For 19 crystals with the Heusler structure that contain tin, the density of states near the Fermi level and lattice parameter a listed here were calculated with PBE, using VASP. Mean atomic masses are taken from the formula rather than from the calculations.

```
crystal,DOS within 0.2 eV of the Fermi level (states/eV per atom),mean atomic mass (u),a (Å)
Li2CuSn,0.299,49,6.306
Li2AgSn,0.299,60,6.529
LiNi2Sn,0.630,61,6.010
Mn2FeSn,0.539,71,6.146
NiCu2Sn,0.447,76,6.083
Ni2RuSn,1.309,84,6.057
LiPd2Sn,0.410,85,6.352
MgRh2Sn,0.460,87,6.343
InNi2Sn,0.336,88,6.342
Cu2AgSn,0.224,88,6.383
FeRu2Sn,0.556,94,6.220
MnRh2Sn,0.482,95,6.293
NiRh2Sn,1.286,96,6.196
Ni2ReSn,0.975,106,6.101
Ni2PtSn,0.615,108,6.115
Ag2PdSn,0.360,110,6.654
MgIr2Sn,0.465,132,6.365
Ag2AuSn,0.296,133,6.800
LaAu2Sn,0.428,163,7.264
```

Crystals with a higher density of states near the Fermi level mostly have a smaller lattice parameter a. For FeRu2Sn, the density of states near the Fermi level of 0.556 states/eV per atom exceeds the 0.447 states/eV per atom of NiCu2Sn, yet its lattice parameter a is larger, 6.220 Å against 6.083 Å, contrary to the trend.

Of the crystals listed, Ni2RuSn has the highest density of states near the Fermi level, 1.309 states/eV per atom, and Cu2AgSn the lowest, 0.224 states/eV per atom. The 7 crystals that contain nickel have a mean density of states near the Fermi level of 0.800 states/eV per atom, the others one of 0.402 states/eV per atom.